For 7 point defects in crystals that contain oxygen, the change in volume per atom and distance to the site's neighbours were calculated with SevenNet-0 in SevenNet and are given in the table.

```
crystal     crystal structure                      defect  change in volume (%)  mean distance to neighbours (Å)
GeSnO4                   P2/c  Bi-doped, cell of 24 atoms                   6.9                             2.20
Mg2Zn2CdO5                 Cm                       25% Y                   5.8                             2.17
Si2N2O                 Cmc2_1  Cl-doped, cell of 30 atoms                   2.8                             2.19
ZrSiGeSnO8                 Pm                     12.5% N                   2.7                             2.02
HfO2                   P2_1/c   N-doped, cell of 24 atoms                   0.5                             2.19
Ba2LaRuO6                 R-3                    14.3% Ir                   0.0                             1.99
HfTiO4                  I-4m2   V-doped, cell of 30 atoms                  −0.3                             1.98
```

The distance to the site's neighbours mostly increases along with the change in volume per atom. An exception is Mg2Zn2CdO5 with 25% Y: its change in volume per atom is larger than that of N-doped HfO2 (5.8 % against 0.5 %), yet its distance to the site's neighbours is smaller (2.17 Å against 2.19 Å).